## On the densities of states at the Fermi level of crystals that contain copper

The following table holds calculated densities of states at the Fermi level for 8 crystals that contain copper. The calculations used PBE and were run in GPAW. Unlike the other columns, the mean atomic mass is taken from the formula, not from the calculations.

| crystal | structure | DOS at the Fermi level (states/eV per atom) | mean atomic mass (u) |
|---|---|---|---|
| Cu2BiBr | P-6m2 | 0.31 | 103.99 |
| ZrTaCu2 | Pmma | 1.08 | 99.82 |
| CoCu5Sn2 | Pmm2 | 0.56 | 76.76 |
| VCu2Sn | Ama2 | 0.54 | 74.19 |
| ZrTiCu2 | Pmma | 1.05 | 66.55 |
| ZnCu7 | P2/m | 0.29 | 63.78 |
| CuSbS2 | C2/m | 0.13 | 62.36 |
| ZnCuH3 | cubic perovskite | 0.22 | 26.39 |

The highest density of states at the Fermi level in the table belongs to ZrTaCu2, the lowest density of states at the Fermi level to CuSbS2. In most cases, where the mean atomic mass is higher, the density of states at the Fermi level is higher too. Compare Cu2BiBr and ZrTiCu2: the first has the higher mean atomic mass, 103.99 u against 66.55 u, but its density of states at the Fermi level is lower, 0.31 states/eV per atom against 1.05 states/eV per atom.